The following table gives layer spacing and interlayer binding energy for 6 sheets that contain tellurium. The values were obtained from r2SCAN+rVV10 calculations performed with VASP.

| crystal | form | layer spacing (Å) | binding energy of the two layers (J/m²) |
|---|---|---|---|
| BiSbTe2Se | parallel, Te over Se | 10.249 | 0.295 |
| WTe2 | turned 180°, Te over a hollow | 7.351 | 0.290 |
| Bi2Te3 | parallel, Te over a deeper Te | 10.535 | 0.289 |
| MoTe2 | turned 180°, Te over Te | 7.835 | 0.210 |
| SnTeS | turned 180°, Te over S | 7.128 | 0.170 |
| HfTeSe | turned 180°, Se over Te | 7.195 | 0.170 |

The layer spacing ranges from 7.128 Å for SnTeS to 10.535 Å for Bi2Te3. Crystals with a larger layer spacing tend to have a higher interlayer binding energy as well. The tendency does not hold for Bi2Te3 compared with BiSbTe2Se. Although the layer spacing of Bi2Te3 is larger, 10.535 Å as opposed to 10.249 Å, its interlayer binding energy of 0.289 J/m² is lower than the 0.295 J/m² of BiSbTe2Se.